We calculated the Poisson's ratio, shear modulus, mean nearest-neighbour distance and bulk modulus of 18 crystals of space group Cm that contain antimony with PET-OMat-S in UPET. The table reports the results.

\begin{tabular}{lrrrr}
\hline
crystal & Poisson's ratio & shear modulus (GPa) & mean nearest-neighbour distance (Å) & bulk modulus (GPa) \\
\hline
Cs4Sb3As3 & 0.280 & 5.1 & 3.074 & 9.8 \\
Al4SbAsP2 & 0.259 & 38.9 & 2.433 & 67.6 \\
In2AuSb3 & 0.439 & 5.2 & 2.752 & 41.2 \\
Ga3In3Sb5As & 0.269 & 22.6 & 2.683 & 41.2 \\
Al4Ga4SbN7 & 0.238 & 70.4 & 1.958 & 111.1 \\
Cu3Sn2Sb2 & 0.390 & 16.1 & 2.703 & 68.0 \\
Ga5BiSb4 & 0.232 & 26.7 & 2.698 & 41.0 \\
AlGa2InSb3As & 0.264 & 25.7 & 2.625 & 45.8 \\
Cs4Sb3P3 & 0.279 & 4.4 & 2.950 & 8.6 \\
Al3GaIn2SbAs5 & 0.260 & 31.8 & 2.530 & 55.5 \\
BiSb3Te3Se3 & 0.173 & 13.9 & 2.910 & 16.7 \\
Al5Ga6InSb9As3 & 0.248 & 29.0 & 2.618 & 48.0 \\
Ga6SbAs5 & 0.234 & 35.1 & 2.503 & 54.3 \\
In2B3Sb3As2 & 0.311 & 22.3 & 2.311 & 51.7 \\
Ga5Sb4As & 0.235 & 29.7 & 2.614 & 46.1 \\
Al5Sb3AsP & 0.257 & 33.1 & 2.516 & 57.1 \\
Zn3Ga3SbAs2S3 & 0.255 & 33.7 & 2.422 & 57.5 \\
Sr2MgCd3Bi2Sb2 & 0.305 & 15.0 & 3.044 & 33.5 \\
\hline
\end{tabular}

Among these crystals, Cs4Sb3As3 reaches the largest mean nearest-neighbour distance. The crystal with the smallest mean nearest-neighbour distance is Al4Ga4SbN7. The mean nearest-neighbour distance and the shear modulus broadly run in opposite directions. The tendency does not hold for Al3GaIn2SbAs5 and In2B3Sb3As2. Although the mean nearest-neighbour distance is larger for Al3GaIn2SbAs5, at 2.530 Å compared with 2.311 Å, its shear modulus of 31.8 GPa is higher than the 22.3 GPa of In2B3Sb3As2.

Such calculations cannot establish that all of these crystals can be made. Some of them have only been described on paper.